Point defects in crystals that contain indium compared by outward shift of the neighbours, defect formation energy and maximum shift of a host atom

Using the unnamed code at the PBEsol level, the outward shift of the neighbours, defect formation energy and maximum shift of a host atom were obtained for 8 point defects in crystals that contain indium. They are listed below.

| crystal | crystal structure | defect | mean outward shift of neighbours (Å) | defect formation energy (eV) | max. shift of a host atom (Å) |
|---|---|---|---|---|---|
| Al2GaInN4 | P-42m | Al-on-In antisite, cell of 32 atoms | -0.2 | -3.13 | 0.2 |
| AlIn5Sb6 | Pmm2 | Al-on-In antisite (site 2 of 3), cell of 24 atoms | -0.1 | -0.04 | 0.1 |
| GaInAs2 | P3m1 | In-on-Ga antisite, cell of 36 atoms | 0.1 | 0.14 | 0.1 |
| Ga4In3Sb6As | Cm | As-on-Ga antisite (site 1 of 4), cell of 28 atoms | 0.1 | 1.31 | 0.1 |
| Al3In3Sb5As | Pmm2 | Sb vacancy (site 1 of 5), cell of 23 atoms | -0.3 | 2.49 | 0.9 |
| Ga3In4As7 | R3m | In vacancy (site 2 of 4), cell of 41 atoms | -0.4 | 2.88 | 0.5 |
| LuInAsCl | – | In-on-Lu antisite, sheet, cell of 36 atoms | 0.2 | 3.10 | 0.3 |
| Al2In3As5 | R3m | Al vacancy (site 2 of 2), cell of 39 atoms | -0.6 | 3.17 | 2.1 |

The 4 crystals that contain gallium have a mean maximum shift of a host atom of 0.2 Å. The others average 0.8 Å. On the whole, the maximum shift of a host atom is larger where the defect formation energy is higher. Compare the In-on-Ga antisite in GaInAs2 with the Al-on-In antisite in Al2GaInN4: the defect formation energy is 0.14 eV and -3.13 eV respectively, so the In-on-Ga antisite in GaInAs2 has the higher defect formation energy, yet its maximum shift of a host atom is smaller (0.1 Å against 0.2 Å).

Defect energies here are for neutral defects, with atoms exchanged with the pure elements.